**Table: band gaps for crystals of four elements**

For this entry we calculated the band gaps of 9 crystals of four elements, using HSE06@PBE as implemented in GPAW 26.7.0. Before these calculations, all structures had been relaxed with PBE. Keep in mind that the mean atomic mass is fixed by the formula and is not an output of the calculations.

```
crystal              band gap (eV)  mean atomic mass (u)
TaNbH2O6 (C2/c)              5.670                 37.19
SrZr2PbO6 (Amm2)             4.990                 57.33
CsRb3H2Br2 (I4/mmm)          3.679                 68.89
KNaH2Se2 (Pm)                3.175                 37.01
Li3LaSeC (P3m1)              2.630                 41.79
BaSr2Sn3O9 (P-3m1)           2.551                 54.18
KLi2AuO2 (Imm2)              2.339                 46.99
GaPb2SbO6 (P4/mmm)           1.718                 70.19
MgZnB4C4 (P2/m)              1.423                 18.10
```

Knowing the band gap of a crystal here does not tell you much about its mean atomic mass. The largest band gap belongs to TaNbH2O6, with 5.670 eV, and the smallest band gap to MgZnB4C4, with 1.423 eV. The mean band gap is 4.175 eV among the 3 crystals that contain hydrogen and 2.609 eV among the rest.